Lattice parameter a and lattice parameter b across crystals of space group Pm that contain tellurium

Here we turn to 6 crystals of space group Pm that contain tellurium. Their lattice parameter a and lattice parameter b, as calculated with PBE+D3 in SIESTA, are listed in the table that follows.

| crystal | a (Å) | b (Å) |
|---|---|---|
| Mg8TeSeS6 | 9.697 | 4.151 |
| InBi2SbTe6 | 7.587 | 4.411 |
| BiSb3Te2Se4 | 7.330 | 4.223 |
| In8Te3Se3S2 | 7.207 | 4.184 |
| Ga8Te3Se3S2 | 6.765 | 3.925 |
| Al8Te3Se3S2 | 6.679 | 3.869 |

In most cases, a crystal with a larger lattice parameter b also has a larger lattice parameter a, though this should be read as a tendency rather than a strict rule. Looking closely, BiSb3Te2Se4 and Mg8TeSeS6 do not fit the pattern. The lattice parameter b is 4.223 Å for BiSb3Te2Se4 and 4.151 Å for Mg8TeSeS6, while the lattice parameter a is 7.330 Å for BiSb3Te2Se4 and 9.697 Å for Mg8TeSeS6, so the lattice parameter a of BiSb3Te2Se4 is smaller.